Below are the minimum optical phonon frequency, Fermi velocity and maximum zone-centre phonon frequency without LO shift of 9 crystals of space group P3m1. These were computed, not measured. We used PBE as run in GPAW 26.7.0.

| crystal | min. optical phonon at Γ (cm⁻¹) | mean Fermi velocity (×10⁵ m/s) | max. phonon at Γ, no LO shift (cm⁻¹) |
|---|---|---|---|
| TiTaC | 162.1 | 2.6 | 625.15 |
| NbSiC2 | 147.2 | 2.9 | 699.78 |
| MgCuSeS | 63.0 | 3.3 | 358.69 |
| GePb2C | 30.8 | 3.8 | 418.09 |
| ZnCuSeS | 62.4 | 3.9 | 282.08 |
| Si2GeC | 102.8 | 5.0 | 695.52 |
| Cu2AsCl | 55.0 | 5.5 | 276.97 |
| InBSbP | 57.1 | 7.2 | 641.64 |
| GaBSbAs | 35.3 | 8.5 | 690.22 |

The Fermi velocity was highest for GaBSbAs (8.5 ×10⁵ m/s) and lowest for TiTaC (2.6 ×10⁵ m/s). A higher Fermi velocity generally went with a lower minimum optical phonon frequency. This was a tendency, not a strict rule. InBSbP went against this. Its Fermi velocity was higher than that of GePb2C (7.2 ×10⁵ m/s against 3.8 ×10⁵ m/s). Yet its minimum optical phonon frequency was higher: 57.1 cm⁻¹ against 30.8 cm⁻¹. The mean Fermi velocity was 3.6 ×10⁵ m/s for the 4 crystals that contain carbon. It was 5.7 ×10⁵ m/s for all other crystals.